Crystals of space group P-4m2: formation energy and minimum direct gap

Below are formation energy and minimum direct gap of 10 crystals of space group P-4m2. The values come from r2SCAN calculations run in VASP 6.6.1. Atomic masses were taken from the formulas. They are not calculation output.

| crystal | mean atomic mass (u) | formation energy (eV/atom) | minimum direct gap (eV) |
|---|---|---|---|
| MgCu2Te2 | 81 | -0.34 | 0.178 |
| Si14GeSn | 37 | 0.05 | 0.500 |
| MgCu2S2 | 43 | -0.70 | 0.543 |
| Si3Ge | 39 | 0.01 | 0.856 |
| CdPbSe2 | 119 | -0.56 | 1.439 |
| Al3InP4 | 40 | -0.64 | 1.900 |
| AlGa3P4 | 45 | -0.58 | 1.916 |
| HfSnO4 | 60 | -2.83 | 2.743 |
| Be2SeS | 32 | -1.07 | 3.217 |
| TiSi3O8 | 22 | -3.07 | 4.803 |

The largest minimum direct gap in the table belongs to TiSi3O8 (4.803 eV), the smallest to MgCu2Te2 (0.178 eV). In most pairs of crystals, the one with the larger minimum direct gap has the lower formation energy. CdPbSe2 and MgCu2S2 go against this tendency. CdPbSe2 has the larger minimum direct gap (1.439 eV against 0.543 eV), yet its formation energy is higher: -0.56 eV/atom against -0.70 eV/atom.